### Table of effective electron masses for crystals of space group P-3m1 that contain oxygen

We calculated the effective electron masses of 12 crystals of space group P-3m1 that contain oxygen with PBE in CP2K. The table reports the results. The mean atomic mass in the table comes from the chemical formula, not from the calculations.

```
crystal     mean atomic mass (u)  electron mass (mₑ)
Sr3Ti2SnO9                 41.42               1.181
CsAg3O2                    81.42               1.172
Sr2MnSnO6                  44.49               0.928
ZrTi2Pb3O9                 63.50               0.653
BaSr2Ti3O9                 40.01               0.572
AlGaCu2O4                  35.97               0.518
BaSr2Zr3O9                 48.68               0.490
BaSr2Hf3O9                 66.14               0.471
Mg2GeO4                    26.46               0.353
Sc2GaInO6                  37.04               0.286
YGa2InO6                   43.92               0.280
Lu2GaInO6                  63.05               0.235
```

Among these crystals, Sr3Ti2SnO9 reaches the largest effective electron mass. The crystal with the smallest effective electron mass is Lu2GaInO6. In these data, the mean atomic mass and the effective electron mass appear unrelated.